The table lists energy above the bulk, maximum atomic spin moment and ionisation energy for 12 sheets that contain manganese. All values were calculated with rev-vdW-DF2 in VASP 6.6.1.

| crystal | form | energy above the bulk (J/m²) | max. spin moment of an atom (μB) | ionisation energy (eV) |
|---|---|---|---|---|
| MnCdCl4 | 2 layers | 0.21 | 4.436 | 6.542 |
| MnGeCl6 | single layer | 0.20 | 4.374 | 6.422 |
| MnCl2 | 3 layers | 0.21 | 4.436 | 6.411 |
| MnNi2Cl6 | single layer | 0.23 | 4.412 | 6.285 |
| MnZnBr4 | 2 layers | 0.23 | 4.387 | 6.085 |
| MnPtS4 | 2 layers | 0.39 | 2.891 | 5.927 |
| MnBi2S4 | 2 layers | 0.29 | 4.267 | 5.742 |
| MnSnP2S6 | single layer | 0.26 | 4.212 | 5.685 |
| MnI2 | single layer | 0.22 | 4.341 | 5.523 |
| MnGeP2Se6 | 2 layers | 0.28 | 4.169 | 5.162 |
| MnBi2Te4 | single layer | 0.33 | 4.162 | 4.913 |
| MnH2O2 | 3 layers | 0.48 | 4.500 | 2.122 |

As a rule, a higher energy above the bulk goes with a lower ionisation energy. Some crystals may not follow it. Not every crystal fits. MnPtS4 has a higher energy above the bulk than MnI2 (0.39 J/m² against 0.22 J/m²), but a higher ionisation energy (5.927 eV against 5.523 eV).

The 4 crystals that contain chlorine have a mean energy above the bulk of 0.21 J/m². The others average 0.31 J/m². Compare the two ends. MnH2O2 shows the highest energy above the bulk, 0.48 J/m². MnGeCl6 shows the lowest energy above the bulk, 0.20 J/m².